The values in this table are band gaps for 8 crystals that contain titanium, calculated in SIESTA at the PBE+U level. Before these calculations, the structures had been relaxed with a different method, PBE. Keep in mind that the average atomic mass is simply worked out from the formula and involves no calculation of the crystal.

```
crystal    structure  mean atomic mass (u)  band gap (eV)
TiSi2O6         C222                  22.2            4.3
TiO2            Pnma                  26.6            3.3
Ti2GeO6           C2                  29.4            4.0
TiSiO4            C2                  23.3            4.1
MgTiO3           R3c                  24.0            3.7
TiCd2GeO6         R3                  44.1            2.2
Ba2ZrTiO6     P4/mmm                  51.0            2.1
Ba2TiSnO6      Fm-3m                  53.7            2.5
```

In most cases, a crystal whose mean atomic mass is higher has a band gap that is smaller. Ti2GeO6 goes against this. Its mean atomic mass is higher than that of TiO2 (29.4 u against 26.6 u), yet its band gap is larger (4.0 eV against 3.3 eV). At the top end of the band gap column sits TiSi2O6 with 4.3 eV. At the bottom end sits Ba2ZrTiO6 with 2.1 eV.